**Table of transverse speed of sound, mean nearest-neighbour distance and bulk modulus for crystals that contain cobalt**

Below are the transverse speed of sound, mean nearest-neighbour distance and bulk modulus of 6 crystals that contain cobalt. All values were calculated with PET-OMat-S, using UPET.

```
crystal,transverse speed of sound (km/s),mean nearest-neighbour distance (Å),bulk modulus (GPa)
Fe3CoB4 (C222_1),4.4,1.9659,255.46
V3MnFe4Co4Si4 (P-43m),3.7,2.4294,224.54
Co6W (I4/mmm),2.9,2.4758,207.64
Al3GaCo4 (Im-3m),3.6,2.4750,174.84
Ti2CoNiO6 (R3),3.9,1.9166,171.75
Fe3Co3Ni2 (P2/c),2.7,2.4644,168.03
```

Highest value of transverse speed of sound: Fe3CoB4, 4.4 km/s. Lowest value: Fe3Co3Ni2, 2.7 km/s. The transverse speed of sound tends to fall as the mean nearest-neighbour distance rises. Fe3CoB4 and Ti2CoNiO6 run against this tendency. Fe3CoB4 has the larger mean nearest-neighbour distance, 1.9659 Å against 1.9166 Å, but its transverse speed of sound, 4.4 km/s, is higher than the 3.9 km/s of Ti2CoNiO6. Compare Al3GaCo4 and Fe3Co3Ni2: mean nearest-neighbour distance 2.4750 Å and 2.4644 Å, transverse speed of sound 3.6 km/s and 2.7 km/s. The first pair is close, the second is not.